Crystals that contain bromine: band gaps

This table covers band gaps for 10 crystals that contain bromine. The numbers come from calculations. They were run in VASP with HSE06. A separate method was used for the structures. They were relaxed with PBE first. The mean atomic mass is known from the formula alone. The calculations do not produce it.

| crystal | structure | mean atomic mass (u) | band gap (eV) |
|---|---|---|---|
| RbAuBr3 | C2/m | 104 | 1.2 |
| Cs2InAuBr6 | I4/mmm | 106 | 1.7 |
| Cs2Ge2I3Br3 | Pmmm | 103 | 1.1 |
| LaCeBr6 | P-6 | 95 | 4.0 |
| ScAgPBr | R3m | 66 | 2.3 |
| Cu5Br4Cl | I4/mmm | 67 | 1.9 |
| CsCaBr3 | cubic perovskite | 83 | 5.6 |
| CsBr | rock salt | 106 | 5.4 |
| Ag4Br3Cl | Pm-3m | 88 | 2.0 |
| PbBr2 | rutile | 122 | 3.4 |

Sort the crystals by mean atomic mass. The band gap then shows no clear order.